Values of lattice parameter a, c-axis Drude plasma energy and Fermi velocity in crystals of space group I4/mmm that contain germanium

For 7 crystals of space group I4/mmm that contain germanium, we calculated the lattice parameter a, c-axis Drude plasma energy and Fermi velocity with PBEsol, using the unnamed plane-wave code. The results are collected in the table below.

```
crystal  a (Å)  c-axis Drude plasma energy (eV)  mean Fermi velocity (×10⁵ m/s)
TiGe3     3.81                             5.27                            4.63
Cu3Ge     3.67                             6.01                            8.47
WGe2      3.30                             4.16                            4.67
NbGe3     3.85                             6.61                            4.86
MoGe2     3.30                             3.08                            4.01
Pt2Ge     3.95                             8.94                           10.37
TaGe3     3.85                             7.52                            5.54
```

Broadly, where the c-axis Drude plasma energy is higher, the lattice parameter a is larger too. One exception is given by Cu3Ge and TiGe3: the c-axis Drude plasma energy is higher for Cu3Ge (6.01 eV) than for TiGe3 (5.27 eV), while the lattice parameter a is smaller for Cu3Ge (3.67 Å) than for TiGe3 (3.81 Å). At the top end of the c-axis Drude plasma energy values sits Pt2Ge with 8.94 eV. At the bottom end is MoGe2 with 3.08 eV.